Below are the density of states near the Fermi level and work function of 7 films that contain silicon, as calculated using BLYP in SIESTA 5.4.2. Structural relaxation was carried out separately, with PBEsol, prior to these calculations.

| crystal | crystal structure | film | DOS within 0.2 eV of the Fermi level (states/eV per atom) | work function (eV) |
|---|---|---|---|---|
| TaVWSi6(110) | I4mm | 6.8 Å | 0.817 | 3.61 |
| Pd2SiGe(100) | P2_1 | 9.8 Å | 0.314 | 4.10 |
| CoNiSi4(101) | P4/mmm | 9.2 Å | 0.220 | 4.54 |
| VSi2(0001) | P6_422 | 8.4 Å | 0.624 | 3.57 |
| NiPdSiGe(100) | Pmn2_1 | 3.4 Å | 0.558 | 4.24 |
| ZrSi(001) | Pnma | 7.9 Å | 0.843 | 3.18 |
| Ni2SiGe(010) | Pmc2_1 | 5.6 Å | 0.639 | 3.87 |

Of the crystals listed, CoNiSi4(101) has the largest work function (4.54 eV) and ZrSi(001) the smallest (3.18 eV). On the whole, crystals with a larger work function have a lower density of states near the Fermi level. TaVWSi6(110) and VSi2(0001) are an exception: the work function of TaVWSi6(110) is larger (3.61 eV against 3.57 eV), but its density of states near the Fermi level of 0.817 states/eV per atom is higher than that of VSi2(0001) (0.624 states/eV per atom). The 3 crystals that contain nickel have a mean work function of 4.22 eV, against 3.61 eV for the remainder.